Results for films that contain cobalt: density of states near the Fermi level and maximum atomic spin moment

Below are 7 films that contain cobalt with their density of states near the Fermi level and maximum atomic spin moment, as calculated in GPAW with PW91. The crystal structures had been relaxed with PBE before these calculations.

\begin{tabular}{lrrrr}
\hline
crystal & crystal structure & film & DOS within 0.2 eV of the Fermi level (states/eV per atom) & max. spin moment of an atom (μB) \\
\hline
Ti3CoO2(10-10) & – & 10 Å, Co at the surface & 0.4 & 0.966 \\
Co2Cu(100) & I4/mmm & 5.1 Å & 0.9 & 1.828 \\
Co5Pt2(111) & – & 14 Å, Pt at the surface & 1.0 & 1.830 \\
Co2Ni2AuPt(001) & – & 13 Å, Au at the surface & 1.3 & 1.873 \\
Co3Ir(110) & Cmc2\_1 & 4.4 Å & 1.3 & 1.923 \\
CoNiPt(001) & – & 13 Å, Pt at the surface & 1.2 & 1.927 \\
FeCo(100) & C2/m & 4.2 Å & 1.5 & 2.862 \\
\hline
\end{tabular}

On the whole, the density of states near the Fermi level and the maximum atomic spin moment go up together: a higher density of states near the Fermi level tends to come with a larger maximum atomic spin moment. Co2Ni2AuPt(001) and CoNiPt(001) do not follow this. The density of states near the Fermi level of Co2Ni2AuPt(001) is higher (1.3 states/eV per atom versus 1.2 states/eV per atom), but its maximum atomic spin moment of 1.873 μB is smaller than the 1.927 μB of CoNiPt(001). The maximum atomic spin moment ranges from 0.966 μB for Ti3CoO2(10-10) up to 2.862 μB for FeCo(100).